# Table of maximum zone-centre phonon frequency without LO shift and mean nearest-neighbour distance for crystals that contain aluminium

We calculated the maximum zone-centre phonon frequency without LO shift and mean nearest-neighbour distance of 6 crystals that contain aluminium with SOGGA, using VASP, and collected the results in the table below. The mean atomic mass in the table comes straight from the formula, not from the calculations.

| crystal | max. phonon at Γ, no LO shift (cm⁻¹) | mean nearest-neighbour distance (Å) | mean atomic mass (u) |
|---|---|---|---|
| Al4SeC2S (I-4) | 764 | 2.07 | 30.37 |
| AlGa2AsN2 (P3m1) | 640 | 2.01 | 44.89 |
| AlGaNi2 (Heusler) | 321 | 2.48 | 53.52 |
| AlGaCo2 (Heusler) | 351 | 2.45 | 53.64 |
| Mg2AlCuSe4 (I-42m) | 347 | 2.44 | 56.88 |
| AlGaRu2 (Heusler) | 333 | 2.58 | 74.71 |

There is a tendency for a larger mean nearest-neighbour distance to come with a lower maximum zone-centre phonon frequency without LO shift, with some exceptions. For Al4SeC2S against AlGa2AsN2 it works the other way: the larger mean nearest-neighbour distance belongs to Al4SeC2S (2.07 Å against 2.01 Å), but the maximum zone-centre phonon frequency without LO shift of Al4SeC2S is higher (764 cm⁻¹ against 640 cm⁻¹).